### Table of minimum direct gap, effective hole mass and shear modulus for crystals that contain chlorine

This table covers 8 crystals that contain chlorine. Their minimum direct gap, effective hole mass and shear modulus were obtained from calculations with GFN1-xTB in tblite 0.8.0.

| crystal | minimum direct gap (eV) | hole mass (mₑ) | shear modulus (GPa) |
|---|---|---|---|
| Cu5AuCl6 (R3) | 0.98 | 2.5 | 9.73 |
| CuCl (zinc blende) | 1.76 | 2.4 | 12.66 |
| NaAg3Cl4 (P-43m) | 3.15 | 2.1 | 2.95 |
| Ag2ICl (R-3m) | 1.50 | 0.5 | 12.31 |
| Ag3AuCl4 (P-43m) | 1.89 | 1.7 | 5.42 |
| Ag3BrCl2 (Immm) | 2.14 | 1.0 | 7.45 |
| CuCl (wurtzite) | 1.79 | 2.7 | 12.31 |
| Ag5AuCl6 (R3) | 2.08 | 2.0 | 5.42 |

The shear modulus is highest for CuCl (zinc blende), with 12.66 GPa, and lowest for NaAg3Cl4, with 2.95 GPa. As the shear modulus increases, the minimum direct gap tends to decrease. One departure from the trend concerns CuCl (zinc blende) and Cu5AuCl6. The shear modulus is 12.66 GPa for CuCl (zinc blende) and 9.73 GPa for Cu5AuCl6, while the minimum direct gap is 1.76 eV and 0.98 eV respectively, so the minimum direct gap of CuCl (zinc blende) is larger. Averaged over the 3 crystals that contain copper, the shear modulus is 11.57 GPa, compared with 6.71 GPa for the remaining entries.